This table holds defect formation energy, outward shift of the neighbours and maximum shift of a host atom of 8 point defects in crystals that contain selenium, each computed with MACE-MPA-0 using MACE.

| crystal | crystal structure | defect | defect formation energy (eV) | mean outward shift of neighbours (Å) | max. shift of a host atom (Å) |
|---|---|---|---|---|---|
| GaCuSe2 | I-42d | Cu-on-Se antisite, cell of 32 atoms | 2.6 | 0.0 | 0.32 |
| GeSeS | – | S vacancy, sheet, cell of 35 atoms | 0.4 | 0.3 | 0.29 |
| FeSe2 | Pnnm | Se-on-Fe antisite, cell of 24 atoms | 3.7 | 0.2 | 0.27 |
| NaLuSeS | I4_1md | S vacancy, cell of 31 atoms | 4.3 | 0.1 | 0.23 |
| La2SeO2 | P-3m1 | O vacancy, cell of 29 atoms | 6.3 | 0.2 | 0.17 |
| NbWSe2S2 | – | Se vacancy (next to 2 Nb and 1 W), sheet, cell of 35 atoms | 2.2 | 0.1 | 0.17 |
| Sc8Se | P-62m | Sc vacancy (13-fold site), cell of 26 atoms | 1.4 | 0.0 | 0.17 |
| Sn3Se4S2 | – | Se-on-Sn antisite (next to 4 S and 2 Se), sheet, cell of 27 atoms | 2.0 | −0.1 | 0.07 |

No clear link between the defect formation energy and the outward shift of the neighbours is visible here. Of all entries, the O vacancy in La2SeO2 has the highest defect formation energy at 6.3 eV, while the S vacancy in GeSeS has the lowest at 0.4 eV.

Defect energies are for neutral defects, with atoms exchanged with the pure elements.